# Crystals that contain titanium: Grüneisen parameter and minimum optical phonon frequency

Values of Grüneisen parameter and minimum optical phonon frequency for 18 crystals that contain titanium are given below. They were computed with UPET 0.3.1 using PET-OMAD-S.

```
crystal,Grüneisen parameter at 300 K,min. optical phonon at Γ (cm⁻¹)
MgTiS3 (R-3),1.4,98.7
TiAs (NiAs type),1.8,180.7
CaTiO3 (R-3),1.2,178.9
TiNbRu2 (Heusler),1.9,180.2
TiCoSi (Pnma),1.5,126.7
TiAlN2 (P4/mmm),1.1,279.6
Ti2Fe (I4/mcm),1.5,130.5
BaTiO3 (R3m),1.0,163.9
TiMo (Cmmm),1.5,175.2
PbTiO3 (P4mm),0.1,90.2
TiTaC2 (R-3m),2.0,184.2
TiRu6W (P4/mmm),2.4,115.7
TiO (NiAs type),1.9,236.1
MgTiO3 (R-3),1.4,214.1
Hf2TiN3 (I4/mmm),1.3,121.8
TiW2 (I4/mmm),1.4,163.5
TiAl (I4_1/amd),1.5,175.0
Hf2TiC2N (P-3m1),1.5,106.5
```

Across the listed crystals, minimum optical phonon frequency and Grüneisen parameter vary without a clear connection. Grüneisen parameter: maximum 2.4 for TiRu6W, minimum 0.1 for PbTiO3.